**Table of refractive index at 193 nm, band gap, reflectance at 589 nm and extinction coefficient at 193 nm for crystals that contain oxygen**

For 15 crystals that contain oxygen we calculated the refractive index at 193 nm, band gap, reflectance at 589 nm and extinction coefficient at 193 nm with r2SCAN+rVV10 in VASP 6.6.1, and the results are gathered in the table below. The geometries were taken from an earlier relaxation with r2SCAN.

```
crystal,refractive index at 193 nm,band gap (eV),reflectance at 589 nm (%),extinction coefficient at 193 nm
Sc2AlAg3O6 (C2/m),1.40,2.3,18.5,1.0
ScAl2Ag3O6 (C2/m),1.15,2.0,18.5,1.0
ScAgO2 (R-3m),1.62,2.5,18.2,1.1
AlAgO2 (R-3m),0.95,1.8,17.9,1.1
LaSO (Cmce),2.29,1.8,18.2,1.2
CaNbVO6 (Cm),2.03,2.9,17.1,1.3
Bi2TeO6 (Cmce),2.38,2.0,17.5,1.4
NbPbO3 (cubic perovskite),2.07,0.0,39.9,1.4
HfSnPb2O6 (P4/mmm),2.32,2.9,18.5,1.6
NbSnPb2O6 (P4/mmm),2.41,0.0,9.9,1.6
PbTiO3 (cubic perovskite),2.23,1.9,25.0,1.6
HfPbO3 (cubic perovskite),2.58,2.9,19.1,1.7
LaTeO (Cmce),1.94,0.0,37.2,1.8
SnPbO3 (cubic perovskite),2.13,2.1,17.4,1.9
PbZrO3 (cubic perovskite),2.51,2.8,20.0,2.0
```

Looking at the refractive index at 193 nm, the values span from 0.95 for AlAgO2 to 2.58 for HfPbO3. The refractive index at 193 nm and the extinction coefficient at 193 nm broadly move together here, with a higher refractive index at 193 nm typically paired with a higher extinction coefficient at 193 nm. Bi2TeO6 and LaTeO break the pattern: Bi2TeO6 has the higher refractive index at 193 nm of the two (2.38 versus 1.94), and still its extinction coefficient at 193 nm (1.4) is lower than that of LaTeO (1.8). LaSO and HfSnPb2O6 have nearly the same refractive index at 193 nm, 2.29 and 2.32, yet their extinction coefficient at 193 nm differs clearly, at 1.2 and 1.6. Averaged over the 3 crystals that contain aluminium, the refractive index at 193 nm is 1.17, compared with 2.21 for the rest.